Calculations with PBE, carried out in VASP, provide the defect formation energy, maximum shift of a host atom, outward shift of the neighbours and maximum gap near the Fermi level of the 13 point defects in crystals that contain aluminium listed in the table below.

| crystal | crystal structure | defect | defect formation energy (eV) | max. shift of a host atom (Å) | mean outward shift of neighbours (Å) | max. gap near the Fermi level (eV) |
|---|---|---|---|---|---|---|
| Al2GaIn2P5 | Cm | In-on-Al antisite (site 1 of 2), cell of 30 atoms | 0.8 | 0.1 | 0.1 | 1.42 |
| Al4As3P | Pmm2 | As-on-Al antisite (next to 4 As), cell of 32 atoms | 2.3 | 0.1 | 0.1 | 0.48 |
| Al5GaAs6 | Pmm2 | As-on-Al antisite (site 1 of 3), cell of 24 atoms | 2.2 | 0.1 | 0.1 | 0.22 |
| AlInCu2O4 | Pnnm | Cu vacancy, cell of 31 atoms | 1.1 | 0.1 | 0.1 | 1.29 |
| AlCuO2 | P6_3/mmc | Al-on-Cu antisite, cell of 32 atoms | -0.4 | 0.0 | 0.0 | 0.71 |
| Al3In3As5P | Pmm2 | As-on-In antisite (site 2 of 3), cell of 24 atoms | 1.6 | 0.0 | 0.0 | 0.35 |
| GaAlN2 | R-3m | Al-on-Ga antisite, cell of 28 atoms | -2.5 | 0.0 | 0.0 | 2.34 |
| AlGaB4N6 | P3m1 | Al-on-Ga antisite, cell of 48 atoms | -2.3 | 0.1 | 0.0 | 3.37 |
| AlGaO3 | C2/m | Al-on-Ga antisite, cell of 30 atoms | -3.0 | 0.1 | -0.1 | 3.17 |
| AlGaInP3 | P3m1 | Ga-on-In antisite (site 2 of 2), cell of 36 atoms | -0.5 | 0.2 | -0.1 | 0.99 |
| Al2In3As3P2 | R3m | Al-on-In antisite (next to 4 As), cell of 30 atoms | -0.7 | 0.2 | -0.1 | 0.40 |
| AlGa5As3P3 | Pm | As vacancy (site 2 of 3), cell of 23 atoms | 3.1 | 0.6 | -0.2 | 0.28 |
| Al2GaInN4 | P-42m | Al-on-In antisite, cell of 32 atoms | -3.2 | 0.2 | -0.2 | 1.89 |

In most cases, a larger maximum gap near the Fermi level is accompanied by a lower defect formation energy. Compared with the Al-on-In antisite in Al2In3As3P2, the Cu vacancy in AlInCu2O4 has the larger maximum gap near the Fermi level (1.29 eV against 0.40 eV) and nevertheless the higher defect formation energy (1.1 eV against -0.7 eV), contrary to the tendency. Among these crystals, the maximum gap near the Fermi level is largest for the Al-on-Ga antisite in AlGaB4N6 (3.37 eV) and smallest for the As-on-Al antisite in Al5GaAs6 (0.22 eV).